The following entries cover 6 crystals that contain carbon. Their volume per atom and density are calculated values, obtained with SevenNet-l3i5 in SevenNet. Mean atomic masses are derived from the formulae, not from the calculations.

| crystal | volume per atom (Å³) | mean atomic mass (u) | density (g/cm³) |
|---|---|---|---|
| CeC (rock salt) | 17.513 | 76 | 7.212 |
| Si3C (Cm) | 15.381 | 24 | 2.598 |
| Zr2CN (Fmmm) | 12.771 | 52 | 6.776 |
| Zr2HfCN2 (P3m1) | 12.392 | 67 | 8.955 |
| Mn3SnC (Pm-3m) | 11.776 | 59 | 8.335 |
| Hf2Ta3C5 (R-3m) | 11.729 | 96 | 13.589 |

On the whole, the density is lower where the volume per atom is larger. The tendency does not hold for CeC and Si3C. With a volume per atom of 17.513 Å³, CeC exceeds Si3C (15.381 Å³), while its density of 7.212 g/cm³ is higher than the 2.598 g/cm³ of Si3C.

Although CeC has the larger volume per atom, it is the denser of the two because its atoms are heavier on average, at 76 u against 24 u for Si3C. Density is mean atomic mass divided by volume per atom, so this accounts for the difference. Of the crystals listed, CeC has the largest volume per atom, at 17.513 Å³, and Hf2Ta3C5 the smallest, at 11.729 Å³. Close agreement in volume per atom between Mn3SnC and Hf2Ta3C5 (11.776 Å³ against 11.729 Å³) is not matched in density, where the values are 8.335 g/cm³ and 13.589 g/cm³.